## Table of density and shear modulus for crystals of space group I-4m2

For 10 crystals of space group I-4m2, the density and shear modulus were calculated with MACE-MPA-0 using MACE 0.3.16 and are given below.

<table>
<tr><th>crystal</th><th>density (g/cm³)</th><th>shear modulus (GPa)</th></tr>
<tr><td>FeCoNi2</td><td>8.588</td><td>94</td></tr>
<tr><td>GaTlAsP</td><td>6.149</td><td>20</td></tr>
<tr><td>NbSi2BiO8</td><td>5.602</td><td>62</td></tr>
<tr><td>LuScAs2O8</td><td>5.491</td><td>65</td></tr>
<tr><td>LaNbSiGeO8</td><td>4.973</td><td>37</td></tr>
<tr><td>Ga3As2P</td><td>4.759</td><td>38</td></tr>
<tr><td>YNbSiGeO8</td><td>4.753</td><td>74</td></tr>
<tr><td>Si3GeC2</td><td>3.761</td><td>66</td></tr>
<tr><td>Al5As4P</td><td>3.389</td><td>37</td></tr>
<tr><td>Ca2CrMoO8</td><td>3.299</td><td>24</td></tr>
</table>

Within this set, the density gives no clear indication of the shear modulus.